For 10 crystals that contain nitrogen, effective hole masses were calculated with WC in FLEUR and are tabulated below. Structures were relaxed beforehand with PBEsol. The mean atomic mass is taken from the formula rather than computed.

| crystal | structure | mean atomic mass (u) | hole mass (mₑ) |
|---|---|---|---|
| ScInN2 | P-4m2 | 47 | 1.10 |
| ScGaInN3 | Imm2 | 45 | 0.82 |
| ScAl2GaN4 | P3m1 | 28 | 0.69 |
| ScGaN2 | R-3m | 36 | 0.64 |
| ZnSiN2 | P3m1 | 30 | 0.61 |
| YScGaN3 | Imm2 | 41 | 0.57 |
| ScInN2 | C2/m | 47 | 0.53 |
| YScAlInN4 | Cm | 41 | 0.41 |
| YSc2GaN4 | Pmmm | 38 | 0.36 |
| GaN | zinc blende | 42 | 0.35 |

In this set, the effective hole mass does not follow the mean atomic mass in any clear way.